# Table of mean nearest-neighbour distance and ionisation energy for sheets that contain lead

The table lists mean nearest-neighbour distance and ionisation energy for 6 sheets that contain lead, calculated with WC in SIESTA.

| crystal | mean nearest-neighbour distance (Å) | ionisation energy (eV) |
|---|---|---|
| PbSe | 2.829 | 4.52 |
| PbO | 2.349 | 4.26 |
| PbBi2Se4 | 2.948 | 6.05 |
| PbSeO3 | 1.930 | 6.33 |
| PbBi2Te4 | 3.133 | 5.50 |
| HgPbBr4 | 2.869 | 6.83 |

No consistent trend links mean nearest-neighbour distance and ionisation energy in these data.